## Volume per atom, density and density of states near the Fermi level in crystals that contain vanadium, calculated values

The volume per atom, density and density of states near the Fermi level of 14 crystals that contain vanadium are given below. Each value is a calculated result. The calculations used r2SCAN+SOC in the unnamed code.

```
crystal,structure,volume per atom (Å³),density (g/cm³),DOS within 0.2 eV of the Fermi level (states/eV per atom)
VP,P6_3/mmc,13.7,5.0,0.9
Ti2V,Cmcm,15.8,5.1,1.2
Ti2VC3,Immm,9.7,5.2,0.3
V5Al,Cmmm,13.6,5.7,0.9
V6CN2,P-31m,10.5,6.1,0.5
ZrVC2,R-3m,10.9,6.3,0.4
ZrV2C,Cmcm,12.8,6.6,0.7
V5Sn,Cmmm,14.4,7.2,0.9
VGa,Cmcm,13.9,7.2,0.5
VMo3N4,P-3m1,9.7,8.5,0.4
V3Au,Pm-3n,14.1,10.3,1.6
TaVC2,R-3m,10.1,10.6,0.4
VRh8,I4/mmm,13.6,11.8,1.0
V2Ir3Ru3,R-3m,13.6,15.0,0.8
```

The volume per atom mostly grows with the density of states near the Fermi level. A few crystals may break this pattern. An exception: V5Al has a density of states near the Fermi level of 0.9 states/eV per atom, above the 0.5 states/eV per atom of VGa. Its volume per atom, 13.6 Å³, is smaller than the 13.9 Å³ of VGa. VRh8 and VP likewise go against the tendency. The density of states near the Fermi level of VRh8 (1.0 states/eV per atom) is higher than that of VP (0.9 states/eV per atom). Even so, the volume per atom of VRh8 (13.6 Å³) is smaller than that of VP (13.7 Å³). 5 crystals contain carbon. Their mean density of states near the Fermi level is 0.5 states/eV per atom. The mean for the others is 0.9 states/eV per atom. The highest density of states near the Fermi level belongs to V3Au, with 1.6 states/eV per atom. The lowest belongs to Ti2VC3, with 0.3 states/eV per atom.